Computed distance to the site's neighbours and maximum gap near the Fermi level of selected point defects in crystals that contain nitrogen

Listed here are 12 point defects in crystals that contain nitrogen together with their distance to the site's neighbours and maximum gap near the Fermi level, each obtained from an r2SCAN+rVV10 calculation in the unnamed code.

```
crystal     crystal structure                      defect  mean distance to neighbours (Å)  max. gap near the Fermi level (eV)
PdN2O6                 P2_1/c  Si-doped, cell of 36 atoms                           1.5807                                 0.8
Hf3N4                   I-43d  Ba-doped, cell of 28 atoms                           2.6462                                 1.6
AlB2PN2                    Cm                        5% O                           1.4165                                 0.8
AlN               zinc blende  Sb-doped, cell of 54 atoms                           2.1889                                 2.9
Mg2PN3                 Cmc2_1  Sb-doped, cell of 72 atoms                           1.9410                                 3.7
Al2In3N5                  R3m  Ti-doped, cell of 40 atoms                           1.9370                                 0.7
AlGa7N8                  P3m1                    3.57% Mg                           2.0206                                 2.5
YSc4AlN6                   C2                     16.7% C                           2.2887                                 0.3
Si2N2O                 Cmc2_1  Nb-doped, cell of 40 atoms                           1.9621                                 2.7
ScAl2In3N6               P31m  Mg-doped, cell of 36 atoms                           2.0603                                 1.9
Ga6P5N                     Cm  Sn-doped, cell of 36 atoms                           2.2571                                 0.2
SiN2                     Pa-3  Co-doped, cell of 48 atoms                           1.9172                                 2.6
```

The distance to the site's neighbours ranges from 1.4165 Å for AlB2PN2 with 5% O to 2.6462 Å for Ba-doped Hf3N4. The distance to the site's neighbours does not follow the maximum gap near the Fermi level in any clear way here.